### Table of surface energy and mean nearest-neighbour distance for films with (11-20) faces

The table below gives the surface energy and mean nearest-neighbour distance of 9 films with (11-20) faces, calculated with PET-OMat-S in UPET.

```json
[
  {"crystal": "VSiC2(11-20)", "crystal structure": "R3m", "film": "7.7 Å", "surface energy (J/m²)": 2.104, "mean nearest-neighbour distance (Å)": 1.86},
  {"crystal": "CoAuSi4(11-20)", "crystal structure": "R-3m", "film": "3.9 Å", "surface energy (J/m²)": 1.007, "mean nearest-neighbour distance (Å)": 2.30},
  {"crystal": "TaSi2SnC2(11-20)", "crystal structure": "P3m1", "film": "6.2 Å", "surface energy (J/m²)": 1.545, "mean nearest-neighbour distance (Å)": 2.00},
  {"crystal": "CrCuSe2(11-20)", "crystal structure": "R3m", "film": "3.7 Å", "surface energy (J/m²)": 0.343, "mean nearest-neighbour distance (Å)": 2.38},
  {"crystal": "CdZnS2(11-20)", "crystal structure": "R3m", "film": "5.9 Å", "surface energy (J/m²)": 0.364, "mean nearest-neighbour distance (Å)": 2.36},
  {"crystal": "Zn4TeS3(11-20)", "crystal structure": "P3m1", "film": "7.8 Å", "surface energy (J/m²)": 0.212, "mean nearest-neighbour distance (Å)": 2.34},
  {"crystal": "ZrTiN2(11-20)", "crystal structure": "R-3m", "film": "4.7 Å", "surface energy (J/m²)": 2.536, "mean nearest-neighbour distance (Å)": 2.12},
  {"crystal": "HfTiCN(11-20)", "crystal structure": "R3m", "film": "9.4 Å", "surface energy (J/m²)": 2.936, "mean nearest-neighbour distance (Å)": 2.09},
  {"crystal": "NbN(11-20)", "crystal structure": "NiAs type", "film": "6.0 Å", "surface energy (J/m²)": 2.220, "mean nearest-neighbour distance (Å)": 2.10}
]
```

The surface energies and mean nearest-neighbour distances broadly run in opposite directions: crystals with a higher surface energy mostly show a smaller mean nearest-neighbour distance. One departure from the tendency involves ZrTiN2(11-20) and TaSi2SnC2(11-20). Although ZrTiN2(11-20) has the higher surface energy of the two, at 2.536 J/m² against 1.545 J/m², its mean nearest-neighbour distance of 2.12 Å is larger than the 2.00 Å of TaSi2SnC2(11-20). Another exception is found for HfTiCN(11-20) and VSiC2(11-20). Of the two, HfTiCN(11-20) has the higher surface energy, at 2.936 J/m² against 2.104 J/m², but its mean nearest-neighbour distance (2.09 Å) is larger than that of VSiC2(11-20) (1.86 Å).